Mean nearest-neighbour distance, Drude plasma energy and Fermi velocity computed for crystals of the CsCl type

Calculated quantities: mean nearest-neighbour distance, Drude plasma energy and Fermi velocity. Set: 12 crystals of the CsCl type. Method: LDA. Program: VASP. Unlike the other quantities, the mean atomic mass requires no calculation of the crystal. It is fixed by the formula.

```
crystal  mean atomic mass (u)  mean nearest-neighbour distance (Å)  Drude plasma energy (eV)  mean Fermi velocity (×10⁵ m/s)
TiAl                     37.4                               2.7094                      4.30                            2.68
GaCo                     64.3                               2.4356                      4.42                            2.73
YMg                      56.6                               3.2112                      3.64                            2.94
AuIr                    194.6                               2.7104                      7.54                            3.80
LaMg                     81.6                               3.3414                      4.09                            3.99
InRh                    108.9                               2.7422                      5.09                            4.08
GaRu                     85.4                               2.5724                      7.69                            4.91
ScRu                     73.0                               2.7188                      7.72                            5.48
ReW                     185.0                               2.6928                      8.85                            6.47
LiPd                     56.7                               2.5142                      7.40                            7.54
NbW                     138.4                               2.7657                      8.54                            8.84
LiAg                     57.4                               2.6431                      7.93                           10.13
```

Of all entries, ReW has the highest Drude plasma energy, 8.85 eV, and YMg the lowest, 3.64 eV. On the whole, Drude plasma energy follows Fermi velocity. Entries with a higher Fermi velocity mostly show a higher Drude plasma energy.

Compare YMg (Fermi velocity 2.94 ×10⁵ m/s, Drude plasma energy 3.64 eV) with TiAl (Fermi velocity 2.68 ×10⁵ m/s, Drude plasma energy 4.30 eV). Here the crystal with the higher Fermi velocity has the lower Drude plasma energy. The comparison of LaMg with GaCo gives a further deviation. Although the Fermi velocity of LaMg is higher (3.99 ×10⁵ m/s against 2.73 ×10⁵ m/s), the Drude plasma energy of LaMg is lower (4.09 eV against 4.42 eV).